The following table gathers the gap between filled and empty levels and outward shift of the neighbours of 6 oxygen vacancies. All values come from calculations with PBEsol, carried out in the unnamed plane-wave code.

| crystal | crystal structure | defect | gap between filled and empty levels (eV) | mean outward shift of neighbours (Å) |
|---|---|---|---|---|
| GaInO3 | Cm | O vacancy (site 2 of 6), cell of 29 atoms | 1.9 | −0.308 |
| Lu3GaO6 | R-3 | O vacancy (site 1 of 2), cell of 39 atoms | 2.7 | −0.063 |
| Mg4ZnCdO6 | Pm | O vacancy (next to 5 Mg and 1 Zn), cell of 23 atoms | 1.4 | −0.015 |
| W4S3O5 | – | O vacancy (site 3 of 4), sheet, cell of 35 atoms | 0.9 | −0.001 |
| K2NbSbO6 | Pmm2 | O vacancy (site 5 of 5), cell of 39 atoms | 0.0 | 0.004 |
| KLi4NbO5 | P-1 | O vacancy (site 3 of 5), cell of 43 atoms | 1.1 | 0.051 |

In most cases, a crystal with a larger gap between filled and empty levels has a smaller outward shift of the neighbours, though this should be read as a tendency rather than a strict rule. The tendency does not hold for the O vacancy in Lu3GaO6 and the O vacancy in GaInO3. With a larger gap between filled and empty levels (2.7 eV against 1.9 eV), the O vacancy in Lu3GaO6 still has a larger outward shift of the neighbours (−0.063 Å against −0.308 Å). The outward shift of the neighbours is largest for the O vacancy in KLi4NbO5, where it reaches 0.051 Å, and smallest for the O vacancy in GaInO3, where it comes to −0.308 Å.